Minimum direct gap and volume per atom of crystals that contain silver from calculation

The table lists the minimum direct gap and volume per atom of 11 crystals that contain silver, calculated with r2SCAN in VASP.

\begin{tabular}{lrrr}
\hline
crystal & structure & minimum direct gap (eV) & volume per atom (Å³) \\
\hline
GaAgHg2Se3S & Cm & 0.2 & 26.28 \\
LaAgSeO & P3m1 & 0.3 & 23.56 \\
In2CoAg3O6 & C2/m & 1.4 & 13.37 \\
Ag3AsS3 & R3c & 1.8 & 21.67 \\
ScAgS2 & P3m1 & 2.3 & 20.90 \\
Ag3AsO3 & R3c & 2.4 & 14.19 \\
BaAgF3 & cubic perovskite & 2.4 & 18.32 \\
Cs2AgSbCl6 & Fm-3m & 2.7 & 30.57 \\
CdAgHCO3 & P-6m2 & 2.8 & 12.14 \\
K2AgI3 & P-3m1 & 3.1 & 38.23 \\
LiAgCl2 & R-3m & 3.6 & 19.06 \\
\hline
\end{tabular}

Among these crystals, the minimum direct gap is largest for LiAgCl2, at 3.6 eV, and smallest for GaAgHg2Se3S, at 0.2 eV. In this table, the volume per atom and the minimum direct gap show no clear relation.